## Maximum atomic spin moment and degree of spin polarisation near the Fermi level in a set of crystals that contain oxygen

Below are 7 crystals that contain oxygen. Their maximum atomic spin moment and degree of spin polarisation near the Fermi level come from PBEsol calculations carried out in GPAW 26.7.0. Each crystal structure had been relaxed with LDA beforehand. Only the mean atomic mass is taken from the formula. The other values are calculated.

```
crystal,mean atomic mass (u),max. spin moment of an atom (μB),degree of spin polarisation (%)
AlRuBi2O6 (I4/m),64.2,0.7,76.91
AlFeBi2O6 (I4/m),59.7,0.9,97.90
FeHO2 (Cmcm),22.2,0.9,97.97
La2AlFeO6 (P4/mmm),45.7,1.1,77.49
ZnCoO2 (P3m1),39.1,2.3,57.74
BiFeO3 (R3c),62.6,2.4,65.08
FeO (rock salt),35.9,3.5,62.13
```

- The degree of spin polarisation near the Fermi level ranges from 57.74 % for ZnCoO2 to 97.97 % for FeHO2.
- The degree of spin polarisation near the Fermi level and the maximum atomic spin moment tend to move in opposite directions: a higher degree of spin polarisation near the Fermi level usually means a smaller maximum atomic spin moment.
- The tendency does not hold for AlFeBi2O6 and AlRuBi2O6. Although AlFeBi2O6 has the higher degree of spin polarisation near the Fermi level, 97.90 % compared with 76.91 %, its maximum atomic spin moment of 0.9 μB is larger than the 0.7 μB of AlRuBi2O6.

Not all of these crystals have been made, and calculations like these cannot show whether they can be.